For 19 crystals of space group Fm-3m, the density of states near the Fermi level and degree of spin polarisation near the Fermi level were calculated with PBEsol, using VASP 6.6.1, and the results are collected in the table.

```
crystal,DOS within 0.2 eV of the Fermi level (states/eV per atom),degree of spin polarisation (%)
Sr2FeMoO6,0.169,96
Na2MnAgF6,0.183,100
Cs2MnAgF6,0.238,100
La2TiCoS6,0.274,29
CrAu7,0.316,20
InRePb2O6,0.348,84
SrFe2SnO6,0.356,6
Li7Mo,0.473,11
Cs2NaMnF6,0.493,100
CrHg6,0.546,18
BaSrCr2O6,0.711,91
TiCu7,0.722,52
VInTl2F6,0.746,100
Cs2NaVCl6,0.746,100
K2AgRuF6,0.761,100
Rb2HgMoF6,0.763,100
La2VFeS6,0.886,17
CrNi3,1.140,33
Ni7Sb,1.391,52
```

- The density of states near the Fermi level spans from 0.169 states/eV per atom for Sr2FeMoO6 to 1.391 states/eV per atom for Ni7Sb.
- Sorting by density of states near the Fermi level does not put the degree of spin polarisation near the Fermi level values into any recognisable order.
- A mean density of states near the Fermi level of 0.305 states/eV per atom is found for the 3 crystals that contain manganese, compared with 0.647 states/eV per atom for all others.